## Computed volume per atom and density for crystals of three elements

We calculate the volume per atom and density of 11 crystals of three elements with BEEF-vdW, using VASP, and collect the values in the table below. The calculations do not produce the mean atomic mass. It comes directly from the chemical formula.

```
crystal,volume per atom (Å³),mean atomic mass (u),density (g/cm³)
Si5Ge6Pb (P3m1),23.728,65,4.6
VGeS4 (I4_1md),19.681,42,3.5
Cu3AsS4 (P-43m),19.252,49,4.2
TiNbSi4 (F222),14.352,42,4.9
LaGaO3 (cubic perovskite),12.107,51,7.0
Ta3VO10 (P1),12.046,54,7.4
Zr3HfO8 (P1),12.032,48,6.7
HfSn3O8 (I-42m),11.895,55,7.7
ZrHf3O8 (P1),11.841,63,8.8
Hf3SnO8 (I-42m),11.538,65,9.4
TiCrN2 (P4/mmm),9.323,32,5.7
```

In general, the density falls as the volume per atom rises, although not in every case. The tendency does not hold between Ta3VO10 and TiCrN2: the volume per atom is 12.046 Å³ for Ta3VO10 and 9.323 Å³ for TiCrN2, but the density is 7.4 g/cm³ for Ta3VO10 and 5.7 g/cm³ for TiCrN2, so Ta3VO10 has the higher density. Ta3VO10 is denser than TiCrN2 even though each of its atoms occupies more space. Its atoms are heavier on average (54 u against 32 u), and that explains the result. The volume per atom ranges from 9.323 Å³ for TiCrN2 to 23.728 Å³ for Si5Ge6Pb. Among the 6 crystals that contain oxygen, the mean volume per atom is 11.910 Å³, against 17.267 Å³ for all other entries.